The following table reports the estimated Vickers hardness and elastic constant C13 of 7 crystals of three elements. All values were computed at the PBEsol level with GPAW.

| crystal | structure | estimated Vickers hardness (GPa) | C13 (GPa) |
|---|---|---|---|
| GaIn2Sb3 | I-4m2 | 4 | 35.9 |
| AlIn2Sb3 | I-4m2 | 4 | 36.6 |
| InAlSb2 | R3m | 4 | 27.4 |
| Al2InSb3 | I-4m2 | 4 | 36.6 |
| In3As2N | I-4m2 | 4 | 59.9 |
| Al4Sb3As | I-42m | 5 | 43.9 |
| Si2GeC | I-42d | 14 | 92.2 |

In general, a higher estimated Vickers hardness is accompanied by a higher elastic constant C13. Not all crystals follow this pattern. The estimated Vickers hardness is higher for Al4Sb3As (5 GPa) than for In3As2N (4 GPa), whereas the elastic constant C13 of Al4Sb3As (43.9 GPa) is lower than that of In3As2N (59.9 GPa). Those 4 crystals that contain aluminium show a mean elastic constant C13 of 36.1 GPa, whereas the others show 62.7 GPa. Of all entries, Si2GeC shows the highest elastic constant C13, 92.2 GPa, and InAlSb2 the lowest, 27.4 GPa.